This table lists the mean nearest-neighbour distance, elastic constant C12 and density of 10 crystals of space group F-43m that contain molybdenum, calculated with EAM in LAMMPS. The mean atomic mass column comes straight from the chemical formula, not from the calculations.

| crystal | mean nearest-neighbour distance (Å) | mean atomic mass (u) | C12 (GPa) | density (g/cm³) |
|---|---|---|---|---|
| TiPt4Mo | 2.721 | 154 | 167.8 | 15.90 |
| TiTaAlMo | 2.834 | 88 | 121.2 | 8.34 |
| AlCu2Mo | 2.644 | 63 | 101.3 | 7.29 |
| AlNiWMo | 2.718 | 91 | 128.8 | 9.82 |
| TaNiWMo | 2.709 | 130 | 175.8 | 14.09 |
| TiCoPtMo | 2.692 | 99 | 156.9 | 11.00 |
| TiNiWMo | 2.708 | 97 | 156.8 | 10.49 |
| CoNi2Mo | 2.534 | 68 | 150.9 | 9.02 |
| TaAlWMo | 2.802 | 122 | 171.8 | 11.96 |
| AlCuWMo | 2.734 | 93 | 118.0 | 9.78 |

The density and the elastic constant C12 mostly move together, so a higher density usually means a higher elastic constant C12. TiPt4Mo and TaNiWMo go against the trend. With 15.90 g/cm³ against 14.09 g/cm³, TiPt4Mo has the higher density, yet its elastic constant C12 of 167.8 GPa is lower than the 175.8 GPa of TaNiWMo. On average, the elastic constant C12 is 128.2 GPa for the 5 crystals that contain aluminium and 161.6 GPa for the rest. Among these, TaNiWMo has the highest elastic constant C12 (175.8 GPa) and AlCu2Mo has the lowest elastic constant C12 (101.3 GPa).